### Table of density and formation energy for crystals that contain germanium

Listed here are 10 crystals that contain germanium with their density and formation energy. These are calculated values, obtained with PET-OMAD-S in UPET 0.3.1, not measurements.

| crystal | structure | density (g/cm³) | formation energy (eV/atom) |
|---|---|---|---|
| HfTiGe2 | Cmmm | 9.09 | -0.53 |
| GeSe | rock salt | 5.85 | -0.24 |
| LiBe2Ge2 | P4/nmm | 3.98 | -0.03 |
| Si3Ge5 | P3m1 | 4.30 | 0.01 |
| Ti2Ge2SeS | P4mm | 6.11 | -0.92 |
| SrGeTeS6 | P-31m | 3.64 | -0.34 |
| SiGe2 | Imm2 | 4.42 | 0.01 |
| Si3Ge11 | R3m | 4.74 | 0.01 |
| HfTi3Si3Ge | Pm | 6.47 | -0.81 |
| Cd2Ag4GeSnS8 | Pm | 4.98 | -0.35 |

Broadly, the formation energy moves against the density: a higher density mostly goes with a lower formation energy. Si3Ge11 and SrGeTeS6 show an exception. The density is higher for Si3Ge11 (4.74 g/cm³, against 3.64 g/cm³ for SrGeTeS6), yet the formation energy of Si3Ge11 is higher: 0.01 eV/atom against -0.34 eV/atom. Comparing HfTiGe2 with Ti2Ge2SeS gives one more exception: HfTiGe2 has a higher density, 9.09 g/cm³ against 6.11 g/cm³, yet a higher formation energy, -0.53 eV/atom against -0.92 eV/atom. Of the crystals listed, 3 contain titanium. Their mean formation energy is -0.75 eV/atom, while that of the others is -0.13 eV/atom.